## Formation energies of crystals that contain tungsten

The formation energies given here for 13 crystals that contain tungsten were obtained by calculation, with rev-vdW-DF2 as the method and Quantum ESPRESSO as the code. The mean atomic mass listed here is derived from the formula, not computed by the workflow.

```
crystal      structure  mean atomic mass (u)  formation energy (eV/atom)
Ta2W2Te5Se3       P3m1                   134                       −0.36
NbW3S8            Pmm2                    75                       −1.02
TaWMo2S8          P3m1                    68                       −1.05
TiWTe3S          P-3m1                   108                       −0.53
WMo3Te6Se2          Cm                   116                       −0.30
WSnSe2S2          P3m1                    87                       −0.34
WMoTe3S          P-3m1                   116                       −0.29
TiW3Te3Se5        P3m1                   115                       −0.47
HfWSe4          Pmn2_1                   113                       −0.76
Zr3WSe8           Pmm2                    91                       −0.99
WMoTe3Se         P-3m1                   124                       −0.21
WTeSe             Pnnm                   130                       −0.27
W3MoSe3S5           Pm                    87                       −0.84
```

Looking at the formation energy column, WMoTe3Se stands at the top with −0.21 eV/atom, whereas TaWMo2S8, at −1.05 eV/atom, has the lowest formation energy of the table. Across the table, crystals with a higher formation energy mostly have a higher mean atomic mass as well, although the link is not strict.

A counterexample appears with WSnSe2S2 and HfWSe4: with −0.34 eV/atom against −0.76 eV/atom, WSnSe2S2 has the higher formation energy, and still its mean atomic mass is lower, at 87 u compared with 113 u. If the crystals that contain tellurium are taken separately, their 7 values of formation energy average −0.35 eV/atom, whereas the others average −0.83 eV/atom.